Crystals that contain oxygen: formation energy and band gap

Calculated values of formation energy and band gap are tabulated for 10 crystals that contain oxygen. The method is MS2 and the program VASP.

```
crystal              structure  formation energy (eV/atom)  band gap (eV)
SnPbO3                    P4mm                       -1.60          1.705
Li2TaAsO6                 P4/m                       -2.09          1.168
TaInO4                    P2/c                       -2.50          3.935
LiTa2AgO6                   R3                       -2.42          2.498
ZrTi3O8                  P-42m                       -3.23          2.780
SnO2                  fluorite                       -1.68          0.534
K2SrNb2O7               I4/mmm                       -2.68          1.625
NaSbO3        cubic perovskite                       -1.68          0.000
YSc2AlSi4O14                C2                       -3.25          4.705
SnSiO4                  P6_3mc                       -2.10          3.340
```

Crystals with a larger band gap mostly have a lower formation energy. SnSiO4 and K2SrNb2O7 go against this: SnSiO4 has the larger band gap (3.340 eV against 1.625 eV), yet its formation energy is higher (-2.10 eV/atom against -2.68 eV/atom). Splitting the table, the 3 crystals that contain tin average -1.79 eV/atom in formation energy, while the others average -2.55 eV/atom. The formation energy ranges from -3.25 eV/atom for YSc2AlSi4O14 to -1.60 eV/atom for SnPbO3.